Each of the 10 point defects in crystals that contain boron below appears with its distance to the site's neighbours and change in volume per atom, computed with MACE-MPA-0 in MACE.

| crystal | crystal structure | defect | mean distance to neighbours (Å) | change in volume (%) |
|---|---|---|---|---|
| EuB6 | Pm-3m | Na-doped, cell of 28 atoms | 3.053 | -0.52 |
| TaNbB2O8 | I-4m2 | W-doped, cell of 48 atoms | 2.104 | 0.49 |
| Fe5SiB2 | I4/mcm | 5% Mn | 2.187 | -0.10 |
| B | R-3m | Fe-doped, cell of 48 atoms | 2.055 | 0.28 |
| B7P2N5 | R3m | 12.5% Si | 1.954 | -0.29 |
| GaBSb2 | R3m | 12.5% Ge | 2.350 | -3.54 |
| BAs | wurtzite | P-doped, cell of 36 atoms | 2.025 | -0.91 |
| FeBO3 | R-3c | Ni-doped, cell of 40 atoms | 2.107 | -0.51 |
| VB2 | P6/mmm | 12.5% W | 2.339 | 1.48 |
| HfTiBN | R3m | Bi-doped, cell of 28 atoms | 2.482 | 2.52 |

In this set of crystals, the change in volume per atom does not follow the distance to the site's neighbours in any clear way.